## Crystals that contain mercury: mean nearest-neighbour distance and density of states near the Fermi level

This page collects calculated values of mean nearest-neighbour distance and density of states near the Fermi level for 10 crystals that contain mercury. All calculations were carried out in VASP with rSCAN.

| crystal | structure | mean nearest-neighbour distance (Å) | DOS within 0.2 eV of the Fermi level (states/eV per atom) |
|---|---|---|---|
| CdHgO2 | P4/mmm | 2.40 | 0.135 |
| LiHg2Si2 | P4/mbm | 2.57 | 0.366 |
| HgSnTeSe | Pmm2 | 2.84 | 0.184 |
| LiHg | CsCl type | 2.85 | 0.288 |
| NiHgPb4 | I422 | 2.99 | 0.471 |
| HgPtPb4 | I422 | 3.04 | 0.381 |
| HgPdPb4 | I422 | 3.04 | 0.392 |
| AuHg3 | Cu3Au type | 3.14 | 0.351 |
| YHg | CsCl type | 3.21 | 0.805 |
| BaHgBi | P-6m2 | 3.26 | 0.882 |

The density of states near the Fermi level is highest for BaHgBi and lowest for CdHgO2, with values of 0.882 states/eV per atom and 0.135 states/eV per atom respectively. In general, the density of states near the Fermi level rises with the mean nearest-neighbour distance, though not in every case. The trend does not hold for AuHg3 and NiHgPb4. Although the mean nearest-neighbour distance of AuHg3 is larger (3.14 Å compared with 2.99 Å), its density of states near the Fermi level of 0.351 states/eV per atom is lower than the 0.471 states/eV per atom of NiHgPb4.